### Computed mean nearest-neighbour distance and surface energy for a set of films that contain sulfur

Here you find 7 films that contain sulfur with their mean nearest-neighbour distance and surface energy, each calculated with PET-OMat-S in UPET.

| crystal | crystal structure | film | mean nearest-neighbour distance (Å) | surface energy (J/m²) |
|---|---|---|---|---|
| Pb4TeSeS2(100) | C2/m | 14.1 Å | 2.83 | 0.355 |
| ScInS3(10-10) | P6_3/mmc | 10.8 Å | 2.52 | 0.399 |
| LiTiS2(10-10) | P-3m1 | 11.7 Å | 2.42 | 0.526 |
| TiSnS4(110) | Imma | 7.5 Å | 2.40 | 0.274 |
| NiSbS(001) | P2_13 | 8.8 Å | 2.37 | 0.404 |
| Zn3CdHgS5(11-20) | R3m | 3.9 Å | 2.32 | 0.212 |
| BeS(110) | zinc blende | 8.6 Å | 2.06 | 0.624 |

Pb4TeSeS2(100) has the largest mean nearest-neighbour distance in the table, 2.83 Å, and BeS(110) has the smallest, 2.06 Å. The mean nearest-neighbour distance goes up and down with no clear dependence on the surface energy.